Ionisation energy and band gap of films with (110) faces that contain hydrogen from calculation

The following table reports calculated ionisation energy and band gap for 8 films with (110) faces that contain hydrogen, obtained with r2SCAN in VASP 6.6.1.

```
crystal,crystal structure,film,ionisation energy (eV),band gap (eV)
SrH2(110),fluorite,8.3 Å,3.612,2.041
SrCaOsH6(110),F-43m,7.8 Å,4.085,2.094
NaLiSiH6(110),F-43m,5.0 Å,5.189,2.800
Cs2PtH3F3(110),Fmm2,9.3 Å,5.743,2.909
NaH(110),rock salt,8.5 Å,4.231,3.236
NaHS(110),P2_1/m,8.7 Å,5.271,3.924
Na2PtH6(110),Fm-3m,10.2 Å,6.508,4.098
H4BrN(110),P-43m,8.4 Å,5.789,4.340
```

- In general, the ionisation energy increases with the band gap, so that a larger band gap mostly goes along with a higher ionisation energy.
- Comparing NaH(110) and NaLiSiH6(110) shows a deviation from this behaviour, since NaH(110) combines a larger band gap (3.236 eV against 2.800 eV) with an ionisation energy that is lower (4.231 eV against 5.189 eV).
- Values of the ionisation energy span the interval between 3.612 eV, found for SrH2(110), and 6.508 eV, found for Na2PtH6(110).